# Crystals that contain platinum and their density and volume per atom

We ran PBE calculations in the unnamed plane-wave code on 11 crystals that contain platinum, and what you see in the table are the resulting density and volume per atom. Unlike the other values, the mean atomic mass doesn't come from a calculation. The formula fixes it.

```json
[
  {"crystal": "PtGe5", "structure": "P4/mmm", "mean atomic mass (u)": 93.0, "density (g/cm³)": 7.6, "volume per atom (Å³)": 20.34},
  {"crystal": "PtB3", "structure": "P-3m1", "mean atomic mass (u)": 56.9, "density (g/cm³)": 10.9, "volume per atom (Å³)": 8.63},
  {"crystal": "FePt", "structure": "P4/mmm", "mean atomic mass (u)": 125.5, "density (g/cm³)": 14.8, "volume per atom (Å³)": 14.03},
  {"crystal": "NiPt4", "structure": "P6_3/mmc", "mean atomic mass (u)": 167.8, "density (g/cm³)": 18.7, "volume per atom (Å³)": 14.88},
  {"crystal": "PtRu3", "structure": "Pm-3n", "mean atomic mass (u)": 124.6, "density (g/cm³)": 14.1, "volume per atom (Å³)": 14.63},
  {"crystal": "MgPtS3", "structure": "P6/mmm", "mean atomic mass (u)": 63.1, "density (g/cm³)": 4.4, "volume per atom (Å³)": 24.09},
  {"crystal": "Pd3PtB2", "structure": "Pm", "mean atomic mass (u)": 89.3, "density (g/cm³)": 11.4, "volume per atom (Å³)": 13.02},
  {"crystal": "Al3Pt", "structure": "P-3m1", "mean atomic mass (u)": 69.0, "density (g/cm³)": 6.2, "volume per atom (Å³)": 18.60},
  {"crystal": "PtS2", "structure": "P4_2/mnm", "mean atomic mass (u)": 86.4, "density (g/cm³)": 7.6, "volume per atom (Å³)": 18.92},
  {"crystal": "CsPtS", "structure": "P4/mmm", "mean atomic mass (u)": 120.0, "density (g/cm³)": 7.4, "volume per atom (Å³)": 27.05},
  {"crystal": "PtS2", "structure": "fluorite", "mean atomic mass (u)": 86.4, "density (g/cm³)": 8.1, "volume per atom (Å³)": 17.74}
]
```

For volume per atom, the two ends are CsPtS at 27.05 Å³ and PtB3 at 8.63 Å³. If you sort by volume per atom, the density mostly goes down, so a larger volume per atom tends to come with a lower density. Not every crystal fits, though. NiPt4 has a volume per atom of 14.88 Å³ against 8.63 Å³ for PtB3, but its density, at 18.7 g/cm³, is higher than the 10.9 g/cm³ of PtB3. Although NiPt4 has the larger volume per atom, it is the denser of the two. The reason is that its atoms are heavier on average, 167.8 u against 56.9 u for PtB3, and density is mean atomic mass divided by volume per atom.